The table lists the elastic constant C13, shear modulus, volume per atom and elastic constant C11 of 13 crystals of space group P3m1 that contain tin, calculated with PBE in VASP 6.6.1.

| crystal | C13 (GPa) | shear modulus (GPa) | volume per atom (Å³) | C11 (GPa) |
|---|---|---|---|---|
| K2Sn2SbAs | 13 | 13.51 | 35.3 | 45.5 |
| K2Sn2SbP | 14 | 14.46 | 34.1 | 48.1 |
| SiGeSn2 | 29 | 21.56 | 28.9 | 68.6 |
| SnPb2SeS2 | 28 | 21.82 | 27.4 | 76.5 |
| Ge2SnTeSe2 | 21 | 22.12 | 26.9 | 85.0 |
| Si3GeSn2 | 27 | 38.20 | 25.9 | 110.7 |
| Si3Sn | 28 | 44.03 | 23.9 | 129.3 |
| Si3Ge2Sn | 28 | 43.76 | 23.8 | 123.8 |
| Si4GeSn | 30 | 49.23 | 23.3 | 140.7 |
| MgSnN2 | 63 | 56.98 | 14.4 | 205.0 |
| Si3SnC4 | 55 | 143.98 | 11.9 | 389.4 |
| Si4SnC5 | 55 | 150.82 | 11.6 | 409.0 |
| Si5SnC6 | 53 | 155.25 | 11.4 | 417.1 |

The elastic constant C11 ranges from 45.5 GPa for K2Sn2SbAs to 417.1 GPa for Si5SnC6. The order by shear modulus and the order by elastic constant C11 are identical for every crystal here. The 3 crystals that contain carbon have a mean elastic constant C11 of 405.2 GPa, the others one of 103.3 GPa.